**Minimum direct gap and ionisation energy of films with (001) faces from calculation**

For 10 films with (001) faces, the minimum direct gap and ionisation energy listed here were calculated with r2SCAN, using the unnamed plane-wave code.

\begin{tabular}{lrrrr}
\hline
crystal & crystal structure & film & minimum direct gap (eV) & ionisation energy (eV) \\
\hline
MgNb2S4(001) & Pnnm & 8.4 Å & 0.16 & 4.35 \\
Si(001) & Ia-3 & 13.3 Å, H-capped & 0.28 & 4.38 \\
NaSb(001) & P2\_1/c & 16.4 Å & 1.08 & 3.52 \\
PbS(001) & rock salt & 9.0 Å & 1.28 & 4.61 \\
ZnGeO3(001) & Pnma & 7.5 Å & 2.02 & 7.31 \\
TiO2(001) & I4\_1/amd & 19.4 Å & 2.11 & 6.46 \\
Ge(001) & diamond & 4.3 Å, H-capped & 2.63 & 5.62 \\
HfO2(001) & rutile & 4.9 Å & 3.07 & 4.94 \\
HfGeO4(001) & I4\_1/a & 8.0 Å & 4.63 & 7.85 \\
SrGeF6(001) & Fm-3m & 12.6 Å & 6.85 & 9.22 \\
\hline
\end{tabular}

Where the minimum direct gap is larger, the ionisation energy is usually higher too. Against this tendency, HfO2(001) has a larger minimum direct gap than ZnGeO3(001) (3.07 eV against 2.02 eV) but a lower ionisation energy (4.94 eV against 7.31 eV). Averaged over the 4 crystals that contain germanium, the ionisation energy comes to 7.50 eV, while the others average 4.71 eV.